Band gaps of crystals that contain indium

The band gaps of 14 crystals that contain indium are tabulated below. I obtained them from calculations with PBEsol0, carried out in VASP. The crystal structures were relaxed beforehand with PBEsol. Unlike the calculated columns, the mean atomic mass needs nothing beyond the formula.

```
crystal	band gap (eV)	mean atomic mass (u)
ScIn3O6 (R3)	4.339	48.54
Sc2GaInO6 (P-6m2)	4.630	37.04
AlGaIn2Sb4 (P-42m)	1.475	101.67
Al2InN3 (P3m1)	3.028	35.13
ScGaIn2O6 (R3)	4.620	44.03
ScGa2InO6 (R3)	5.157	39.52
In2SbAs (P3m1)	0.688	106.58
Al2GaIn3Sb6 (P-4m2)	1.625	99.89
GaInCu2O4 (P-3m1)	2.524	46.95
Ga4InAs5 (I-4)	1.686	76.83
In2SbP (P-4m2)	0.956	95.59
CrIn2O6 (P-31m)	2.104	41.96
In5Sb3AsP (R3m)	0.227	104.53
InAgSeS (Cc)	1.705	83.43
```

The data show an inverse link between band gap and mean atomic mass, although some crystals may not follow it. An example against the trend: ScIn3O6 has a larger band gap than CrIn2O6, 4.339 eV compared with 2.104 eV, and still a higher mean atomic mass, 48.54 u compared with 41.96 u. The band gap ranges from 0.227 eV for In5Sb3AsP to 5.157 eV for ScGa2InO6.